Scope: 14 oxygen interstitials. Quantities: maximum gap near the Fermi level and maximum shift of a host atom. Method: r2SCAN, run in VASP.

```
crystal,crystal structure,defect,max. gap near the Fermi level (eV),max. shift of a host atom (Å)
Al2O3,R-3c,"O interstitial, cell of 41 atoms",5.552,0.727
SrWO4,I4_1/a,"O interstitial, cell of 25 atoms",4.301,0.618
KNa4Cl5,R-3m,"O interstitial, cell of 31 atoms",3.949,0.477
K2MoO4,spinel,"O interstitial, cell of 29 atoms",3.518,0.740
NbAlO4,I-4m2,"O interstitial, cell of 31 atoms",1.991,0.224
Be4CdSe2S3,R3m,"O interstitial, cell of 31 atoms",1.968,0.380
ScInN2,P3m1,"O interstitial, cell of 37 atoms",1.811,0.674
MgZnCdO3,P2_1/m,"O interstitial, cell of 25 atoms",1.717,0.705
KFeCl4,P2_1/c,"O interstitial, cell of 25 atoms",1.659,0.757
BaNaZrNbO6,F-43m,"O interstitial, cell of 31 atoms",1.252,0.688
Na3Sb,P6_3/mmc,"O interstitial, cell of 25 atoms",0.948,1.143
Al3BAs2P2,P3m1,"O interstitial, cell of 33 atoms",0.837,0.477
Ga2InAs3,Pm,"O interstitial, cell of 25 atoms",0.529,0.430
ZrPdSn,half-Heusler,"O interstitial, cell of 25 atoms",0.303,0.432
```

In this table, the maximum gap near the Fermi level and the maximum shift of a host atom show no clear relation. Of all entries, the O interstitial in Na3Sb has the largest maximum shift of a host atom (1.143 Å). The smallest belongs to the O interstitial in NbAlO4 (0.224 Å). Averaged over the 3 crystals that contain sodium, the maximum shift of a host atom is 0.769 Å. Over the remaining crystals it is 0.560 Å.